**Crystals with the zinc-blende structure: lattice parameter a and formation energy**

For 7 crystals with the zinc-blende structure, I give the lattice parameter a and formation energy below. These are calculated values, obtained with PBEsol as implemented in VASP.

| crystal | a (Å) | formation energy (eV/atom) |
|---|---|---|
| InI | 7.698 | −0.38 |
| InTe | 6.924 | −0.02 |
| GeTe | 6.629 | 0.25 |
| YP | 6.223 | −1.04 |
| CrSe | 5.719 | −0.01 |
| MoP | 5.361 | 0.29 |
| NiGe | 5.243 | 0.31 |

Of all entries, NiGe shows the highest formation energy, 0.31 eV/atom. At the other end is YP, with −1.04 eV/atom. I see a tendency for a larger lattice parameter a to go with a lower formation energy. It is not without exceptions. I note an exception in InTe and YP. The lattice parameter a is 6.924 Å for InTe and 6.223 Å for YP, and the formation energy is −0.02 eV/atom and −1.04 eV/atom, so the formation energy of InTe is higher.